**Band gap and effective hole mass of crystals of space group P2**

I ran r2SCAN calculations in VASP for 7 crystals of space group P2. The table gives their band gap and effective hole mass. The structures were not relaxed with the method used here. That step was done with PBEsol. The mean atomic mass was not calculated. It is read off from the formula of each crystal.

\begin{tabular}{lrrr}
\hline
crystal & band gap (eV) & mean atomic mass (u) & hole mass (mₑ) \\
\hline
NaInW2O8 & 3.4 & 52.8 & 2.54 \\
YScNb2O8 & 3.8 & 37.3 & 2.40 \\
Lu2TaNbO8 & 4.0 & 62.6 & 1.77 \\
LuScTaNbO8 & 4.2 & 51.8 & 2.09 \\
YScTaNbO8 & 4.2 & 44.6 & 1.99 \\
LaYTa2O8 & 4.4 & 59.8 & 2.10 \\
ZrHfSiGeO8 & 4.8 & 41.5 & 1.52 \\
\hline
\end{tabular}

Crystals with a larger band gap mostly have a smaller effective hole mass. It is a tendency, not a strict rule. LaYTa2O8 and Lu2TaNbO8 go against this. LaYTa2O8 has the larger band gap, 4.4 eV against 4.0 eV. Yet its effective hole mass is larger, 2.10 mₑ against 1.77 mₑ. The band gap ranges from 3.4 eV for NaInW2O8 to 4.8 eV for ZrHfSiGeO8.